### Crystals that contain oxygen: density, shear modulus, volume per atom and bulk modulus

Calculations with MACE-MPA-0 in MACE 0.3.16 give the density, shear modulus, volume per atom and bulk modulus of the 12 crystals that contain oxygen listed here.

| crystal | structure | density (g/cm³) | shear modulus (GPa) | volume per atom (Å³) | bulk modulus (GPa) |
|---|---|---|---|---|---|
| IrRuO4 | I4_1md | 8.97 | 82.02 | 11.018 | 248.5 |
| ZrHfNbGeO8 | P222 | 7.19 | 85.63 | 10.834 | 217.9 |
| Si3Sn9O16 | C222 | 5.60 | 24.26 | 14.907 | 68.8 |
| Ba2WTeO8 | I-4 | 5.57 | 24.44 | 17.749 | 57.9 |
| Na2TaNbO6 | P4mm | 5.35 | 64.08 | 12.900 | 134.2 |
| Sr6Li2SbAsO12 | R-3 | 4.98 | 51.45 | 14.074 | 93.5 |
| KNaSb2O6 | R3 | 4.43 | 30.11 | 15.043 | 50.6 |
| CaTiSeO2 | P3m1 | 4.34 | 39.46 | 15.220 | 102.5 |
| Mg2ZrTiO6 | R3 | 4.16 | 75.37 | 11.323 | 145.6 |
| SiGe6O8 | F-43m | 4.10 | 21.53 | 15.980 | 49.4 |
| SrCaO2 | Pnma | 4.08 | 40.17 | 16.267 | 83.8 |
| Y4S5O | P2_12_12 | 3.92 | 22.53 | 22.557 | 71.4 |

The shear modulus ranges from 21.53 GPa for SiGe6O8 to 85.63 GPa for ZrHfNbGeO8. On the whole, the bulk modulus and the shear modulus rise together: where the bulk modulus is higher, the shear modulus is mostly higher too. The trend does not hold everywhere. Compared with KNaSb2O6, Y4S5O has a higher bulk modulus (71.4 GPa against 50.6 GPa), but its shear modulus is lower (22.53 GPa against 30.11 GPa).